Below are the ionisation energy, band gap and electron affinity of 12 films with (11-20) faces. The calculations used PBEsol as implemented in Quantum ESPRESSO.

| crystal | crystal structure | film | ionisation energy (eV) | band gap (eV) | electron affinity (eV) |
|---|---|---|---|---|---|
| LiNbS3(11-20) | R-3 | 6.1 Å | 6.427 | 0.9 | 5.50 |
| InN(11-20) | – | 7 Å, In at the surface | 5.426 | 0.5 | 4.90 |
| Al3P2N(11-20) | P3m1 | 5.4 Å | 5.401 | 0.7 | 4.70 |
| InBP2(11-20) | R3m | 9.1 Å | 4.771 | 0.2 | 4.54 |
| Y6Sc3Al3Se4O14(11-20) | – | 8 Å, Se at the surface | 6.744 | 2.5 | 4.22 |
| AlInCu2O4(11-20) | R-3m | 7.7 Å | 4.511 | 0.3 | 4.19 |
| GaIn3P4(11-20) | R3m | 4.1 Å | 5.474 | 1.8 | 3.71 |
| Li2Ga2S3O(11-20) | – | 8 Å, O at the surface | 5.781 | 2.2 | 3.55 |
| CuCl(11-20) | wurtzite | 5.6 Å | 5.511 | 2.1 | 3.41 |
| Zn5TeSe2S2(11-20) | R3m | 4.0 Å | 5.768 | 2.6 | 3.12 |
| AlB2N3(11-20) | P3m1 | 8.2 Å | 5.329 | 2.3 | 3.07 |
| CsKBr2(11-20) | P-3m1 | 9.4 Å | 5.763 | 4.1 | 1.70 |

CsKBr2(11-20) has the largest band gap in the table, 4.1 eV, and InBP2(11-20) has the smallest band gap, 0.2 eV. There is a tendency for the band gap to be smaller when the electron affinity is larger. LiNbS3(11-20) and InBP2(11-20) go against this tendency. LiNbS3(11-20) has the larger electron affinity (5.50 eV against 4.54 eV), yet its band gap is larger: 0.9 eV against 0.2 eV. With an electron affinity of 4.22 eV for Y6Sc3Al3Se4O14(11-20) and 4.19 eV for AlInCu2O4(11-20), the two are close, yet their band gaps differ: 2.5 eV against 0.3 eV. The 4 crystals that contain indium have a mean band gap of 0.7 eV, the others a mean of 2.2 eV.